### Density of states near the Fermi level and work function across films with (10-10) faces

Below are the density of states near the Fermi level and work function of 13 films with (10-10) faces. None of these numbers are measured. They come from PBEsol calculations done in VASP.

```
crystal             crystal structure                     film  DOS within 0.2 eV of the Fermi level (states/eV per atom)  work function (eV)
HfTa2N3(10-10)                      –   8 Å, Hf at the surface                                                      0.348               3.867
CoCu2Au3Sn6(10-10)              P-3m1                    3.6 Å                                                      0.670               4.475
NaLi6Sc(10-10)                   R-3m                    5.8 Å                                                      0.907               2.815
TaNb2C3(10-10)                  P-3m1                   10.9 Å                                                      0.381               4.110
V2WC3(10-10)                    P-62c                    4.3 Å                                                      1.012               4.285
Ni3Te2Se(10-10)                     –  10 Å, Se at the surface                                                      0.617               5.076
MgAl(10-10)                      R-3m                   14.0 Å                                                      0.446               3.783
ZrTaN2(10-10)                   P-3m1                    5.2 Å                                                      0.697               3.974
NbN(10-10)                  NiAs type                    7.5 Å                                                      0.460               4.186
WB2(10-10)                   P6_3/mmc                    7.6 Å                                                      0.289               4.447
InNi(10-10)                    P6/mmm                   12.0 Å                                                      0.633               4.219
NiPd(10-10)                     P-3m1                    6.9 Å                                                      1.719               5.191
LuY(10-10)                       R-3m                    6.0 Å                                                      2.384               3.027
```

I could not see any consistent connection between the work functions and the densities of states near the Fermi level in this set.